## Results for crystals of three elements: shear modulus, longitudinal speed of sound and elastic constant C44

The following table summarises shear modulus, longitudinal speed of sound and elastic constant C44 for 7 crystals of three elements. The values were computed in the unnamed code at the PBEsol level.

```
crystal   structure  shear modulus (GPa)  longitudinal speed of sound (km/s)  C44 (GPa)
ScHfN2         R-3m               184.80                                 7.3        193
TiNi6Si4      P-6m2                80.28                                 6.9        100
AlIn5N6        P3m1                57.85                                 5.8         51
CuAgRu         P3m1                62.18                                 5.0         57
AgRhIr2        P3m1               111.64                                 4.9         63
CoNiSn2      P4/mmm                22.16                                 4.1         20
AgInTe2       P-4m2                13.64                                 3.2         20
```

For ScHfN2, a shear modulus of 184.80 GPa is obtained, the highest in the table. The lowest, 13.64 GPa, is obtained for AgInTe2. Crystals with a higher elastic constant C44 tend to have a higher shear modulus as well, though not without exceptions. The tendency does not hold for TiNi6Si4 compared with AgRhIr2. With elastic constant C44 values of 100 GPa and 63 GPa, their shear moduli are 80.28 GPa and 111.64 GPa, so the shear modulus of TiNi6Si4 is lower.